### Crystals that contain tellurium: mean nearest-neighbour distance, Fermi velocity and density

Here are 10 crystals that contain tellurium, with their mean nearest-neighbour distance, Fermi velocity and density as calculated with HSE06 using the unnamed plane-wave code.

| crystal | mean nearest-neighbour distance (Å) | mean Fermi velocity (×10⁵ m/s) | density (g/cm³) |
|---|---|---|---|
| NiTe2 (CdI2 type) | 2.5673 | 6.17 | 7.639 |
| PtTeSe (P3m1) | 2.5930 | 4.53 | 9.584 |
| PdTeSe (P3m1) | 2.6008 | 6.38 | 7.905 |
| Sc2AsTe (R-3m) | 2.7671 | 5.75 | 5.349 |
| TiTe (WC type) | 2.7679 | 2.56 | 7.058 |
| NbTe (NiAs type) | 2.7913 | 5.49 | 8.700 |
| AsTe2 (CdI2 type) | 2.9097 | 9.65 | 6.692 |
| GaTe (rock salt) | 2.9251 | 12.28 | 6.546 |
| YTe (WC type) | 3.1053 | 3.19 | 6.142 |
| PbTe (CsCl type) | 3.4372 | 6.58 | 8.892 |

Looking at Fermi velocity alone, GaTe leads with 12.28 ×10⁵ m/s, and TiTe trails with 2.56 ×10⁵ m/s. As for Fermi velocity and mean nearest-neighbour distance, the table gives no sign that one tracks the other.